The table below lists the surface energy and ionisation energy of 13 films with (11-20) faces. All values were calculated with PBEsol in VASP.

\begin{tabular}{lrrrr}
\hline
crystal & crystal structure & film & surface energy (J/m²) & ionisation energy (eV) \\
\hline
AgBr(11-20) & wurtzite & 8.7 Å & 0.090 & 6.07 \\
Cs2NaBr3(11-20) & P-3m1 & 9.5 Å & 0.143 & 5.53 \\
AuGe2SbTe5(11-20) & P3m1 & 4.2 Å & 0.234 & 4.33 \\
InCuSe2(11-20) & R3m & 4.1 Å & 0.292 & 5.33 \\
SnPb4Se5(11-20) & R-3m & 8.6 Å & 0.352 & 4.54 \\
MgSe(11-20) & wurtzite & 10.5 Å & 0.474 & 6.27 \\
CaPbS2(11-20) & R-3m & 8.1 Å & 0.635 & 4.46 \\
NaYbS2(11-20) & R-3m & 3.9 Å & 0.735 & 5.76 \\
TaAgO3(11-20) & R-3c & 5.5 Å & 0.763 & 5.64 \\
AlGa3As3P(11-20) & R3m & 6.0 Å & 0.799 & 5.19 \\
AlInCu2O4(11-20) & R-3m & 6.1 Å & 0.853 & 4.69 \\
InGaZnO4(11-20) & R3m & 6.6 Å & 1.090 & 6.38 \\
LiTaO2(11-20) & P6\_3/mmc & 7.2 Å & 2.469 & 3.19 \\
\hline
\end{tabular}

In this table, the surface energy and the ionisation energy are not related in any clear way. Averaged over the 4 crystals that contain oxygen, the surface energy is 1.294 J/m². Over all the others, it is 0.417 J/m². The highest surface energy belongs to LiTaO2(11-20) (2.469 J/m²), and the lowest to AgBr(11-20) (0.090 J/m²).